The table lists the volume per atom and band gap of 10 crystals that contain thallium, calculated with PBE in CP2K.

| crystal | volume per atom (Å³) | band gap (eV) |
|---|---|---|
| ScZnTlC2 (P-4m2) | 17.6 | 0.000 |
| AlTlH4 (P4/mmm) | 12.3 | 0.000 |
| TlH2F (P4/mmm) | 17.3 | 0.000 |
| LuTl3 (Cu3Au type) | 27.3 | 0.000 |
| Tl2Ru (I4_1/amd) | 25.7 | 0.000 |
| Ga2Tl2Te3Se (Cmcm) | 31.7 | 0.546 |
| Cs2GaTlBr3F3 (R3m) | 30.0 | 1.263 |
| Tl6SeO6 (R-3) | 19.6 | 1.523 |
| CaScTlN2 (R3m) | 16.5 | 1.692 |
| CsTlF3 (Fm-3m) | 23.6 | 2.058 |

The band gap says little about the volume per atom in this set of crystals.